This table contains calculated values of the volume per atom, band gap and formation energy for 6 crystals that contain zinc. The calculations were made with r2SCAN+SOC in the unnamed code.

| crystal | volume per atom (Å³) | band gap (eV) | formation energy (eV/atom) |
|---|---|---|---|
| ZnAlC (half-Heusler) | 12.1 | 0.000 | 0.809 |
| ScZn2Ru (Heusler) | 15.1 | 0.000 | -0.279 |
| ZnAu2SiSe2S2 (C2) | 22.3 | 0.906 | -0.354 |
| ZnAg2SiSe2S2 (C2) | 22.3 | 1.231 | -0.515 |
| ZnAlSbSe (R3m) | 26.2 | 0.398 | -0.526 |
| ZnAlSeN (R3m) | 15.6 | 0.000 | -0.714 |

The mean band gap is 0.133 eV for the 3 crystals that contain aluminium and 0.712 eV for all others in the table. The band gap mostly increases along with the volume per atom. An exception is ZnAlSbSe: its volume per atom is larger than that of ZnAg2SiSe2S2 (26.2 Å³ against 22.3 Å³), yet its band gap is smaller (0.398 eV against 1.231 eV).

Whether all of these crystals can be made is not shown by calculations of this kind. Some of them exist only on paper.